What you see in the table are the formation energy, density and mean nearest-neighbour distance of 12 crystals that contain silicon, calculated with LDA using CP2K. Unlike the other columns, the mean atomic mass is fixed by the formula alone.

```
crystal	structure	formation energy (eV/atom)	mean atomic mass (u)	density (g/cm³)	mean nearest-neighbour distance (Å)
CaMgSi2O6	R-3	-3.063	21.65	3.27	1.841
Mg2SiSnN4	Ama2	-0.949	31.43	4.36	1.853
CoNiSi4	P4/nmm	-0.483	38.33	5.16	2.272
TiNiSi2	Pmn2_1	-0.589	40.68	5.48	2.371
Si5Sn	C2/m	0.094	43.19	3.34	2.359
Si4Sn	R-3m	0.111	46.21	3.49	2.372
CoNi3Si2	P2_1/m	-0.569	48.53	7.87	2.264
SiGe	zinc blende	0.022	50.36	4.06	2.373
SiGe	NiAs type	0.346	50.36	4.86	2.582
ZrSiGe2	Pmm2	0.190	66.14	5.74	2.526
SiSn3C2	P3m1	0.495	68.04	6.32	2.097
SiGe2Sn	Pm	0.073	73.01	5.11	2.426
```

The formation energy is highest for SiSn3C2 (0.495 eV/atom) and lowest for CaMgSi2O6 (-3.063 eV/atom). As a rough pattern, crystals with a higher mean atomic mass also tend to have a higher formation energy, though not every pair follows it. Not every pair fits. For SiGe2Sn the mean atomic mass is 73.01 u and for SiGe (NiAs type) it is 50.36 u, so SiGe2Sn is ahead there. Its formation energy, however, is lower: 0.073 eV/atom for SiGe2Sn, 0.346 eV/atom for SiGe (NiAs type). The same thing happens with SiGe (zinc blende) and Si4Sn. SiGe (zinc blende) has a higher mean atomic mass than Si4Sn (50.36 u versus 46.21 u), and still its formation energy is lower, 0.022 eV/atom compared with 0.111 eV/atom.